### On the outward shift of the neighbours, maximum shift of a host atom and defect formation energy of point defects in crystals that contain selenium

Calculations with PET-OMat-S in UPET 0.3.1 were made for 13 point defects in crystals that contain selenium, and the outward shift of the neighbours, maximum shift of a host atom and defect formation energy obtained from them are listed below.

```
crystal      crystal structure                                                                                        defect  mean outward shift of neighbours (Å)  max. shift of a host atom (Å)  defect formation energy (eV)
Mg3ZnSe4                  R-3m                                                           Mg-on-Zn antisite, cell of 32 atoms                                   0.0                            0.0                          -1.7
FeCu2Se2S                 P3m1                                             Fe-on-Cu antisite (next to 4 S), cell of 36 atoms                                  -0.1                            0.2                          -0.3
Cd4Te2SeS                  R3m                                                            Te-on-S antisite, cell of 32 atoms                                   0.2                            0.2                           0.2
SnSe2                    Fd-3m                                                                  Se vacancy, cell of 23 atoms                                   0.1                            0.4                           0.5
PdSbSe                   P2_13                                                           Pd-on-Se antisite, cell of 24 atoms                                  -0.1                            0.6                           0.9
Bi2Sb2Te5Se                  –                                   Te vacancy (next to 2 Bi and 1 Sb), sheet, cell of 19 atoms                                  -0.1                            0.2                           1.3
Nb5Se4                    I4/m                                                           Nb-on-Se antisite, cell of 27 atoms                                   0.0                            0.2                           1.5
CdPbTeSe                   R3m                                                           Pb-on-Te antisite, cell of 28 atoms                                   0.1                            0.2                           1.8
Cd4HgTe3Se2               Imm2                                                    Se vacancy (site 2 of 2), cell of 29 atoms                                   0.0                            0.9                           2.4
Cd2SeS                    P3m1                                                                   S vacancy, cell of 35 atoms                                  -0.2                            1.0                           2.7
ZnCdSe2                    R3m  Se vacancy (next to 1 Cd and 3 Zn), +2% biaxial strain in the (0001) plane, cell of 27 atoms                                  -0.1                            1.4                           2.9
AlCuSiSe4                  I-4                                                                  Al vacancy, cell of 34 atoms                                  -0.4                            0.5                           3.5
Zn3Cd4SeS6                 R3m                                                     S vacancy (site 5 of 6), cell of 41 atoms                                  -0.1                            0.7                           3.6
```

Crystals with a higher defect formation energy tended to have a larger maximum shift of a host atom as well. One exception was the Nb-on-Se antisite in Nb5Se4: its defect formation energy was higher than that of the Se vacancy in SnSe2 (1.5 eV against 0.5 eV), yet its maximum shift of a host atom, 0.2 Å, was smaller than the 0.4 Å of the Se vacancy in SnSe2. The Pb-on-Te antisite in CdPbTeSe and the Pd-on-Se antisite in PdSbSe also ran against the tendency. The Pb-on-Te antisite in CdPbTeSe had the higher defect formation energy, 1.8 eV against 0.9 eV, but its maximum shift of a host atom was smaller, 0.2 Å compared with 0.6 Å. Averaged over the 6 crystals that contain cadmium, the maximum shift of a host atom came to 0.7 Å, against 0.3 Å for the remaining crystals.